## Crystals that contain cobalt: degree of spin polarisation near the Fermi level and mean nearest-neighbour distance

We report here the degree of spin polarisation near the Fermi level and mean nearest-neighbour distance of 8 crystals that contain cobalt, as calculated at the PBEsol level in VASP.

```
crystal              degree of spin polarisation (%)  mean nearest-neighbour distance (Å)
Co4NiRuGe4 (P4/mmm)                            37.08                                2.456
CoCu2Ag (R-3m)                                 55.28                                2.520
CoCu4Ag (R-3m)                                 63.98                                2.374
Co2NiCu (Pmm2)                                 70.21                                2.447
CoCuAu2 (C2/m)                                 72.22                                2.656
Co4Ni (Immm)                                   72.64                                2.428
CoNi6Pd (Pmm2)                                 78.24                                2.443
CoPd (CsCl type)                               87.64                                2.555
```

No clear relationship between the degree of spin polarisation near the Fermi level and the mean nearest-neighbour distance is apparent in this table. The largest mean nearest-neighbour distance in the table is that of CoCuAu2 (2.656 Å), and the smallest is that of CoCu4Ag (2.374 Å).